The minimum direct gaps below were calculated for 15 crystals that contain oxygen with SCAN, using VASP. The geometries used here were relaxed with PBE beforehand. Unlike the other columns, the mean atomic mass is taken from the formula. Calculations like these leave open whether all the crystals can be made. Some of them exist only on paper.

\begin{tabular}{lrrr}
\hline
crystal & structure & minimum direct gap (eV) & mean atomic mass (u) \\
\hline
HfTiPb2O6 & R3m & 3.1 & 74 \\
Ba4SrO5 & I4/mmm & 2.5 & 72 \\
HfSn3O8 & P-4m2 & 1.7 & 55 \\
TaSbO5 & Cmcm & 1.2 & 55 \\
BaCaSn2O6 & P4mm & 1.6 & 51 \\
GeSn3O8 & P2/m & 1.2 & 46 \\
KLaZr2O6 & Pmm2 & 4.1 & 46 \\
La2ScAlO6 & P4/mmm & 3.4 & 45 \\
MgZnSn2O6 & R3 & 2.4 & 42 \\
AlGaWO6 & P-42\_1m & 1.7 & 42 \\
KScSn2O6 & Amm2 & 2.3 & 42 \\
ZrO2 & rutile & 4.0 & 41 \\
BaCaTi2O6 & P4mm & 2.5 & 37 \\
TiGeO4 & P-4m2 & 2.4 & 31 \\
Ti3GeO8 & P-4m2 & 2.7 & 29 \\
\hline
\end{tabular}

Crystals that contain tin (5 in the table) average 1.8 eV in minimum direct gap, the rest 2.8 eV. There is no clear link between minimum direct gap and mean atomic mass here.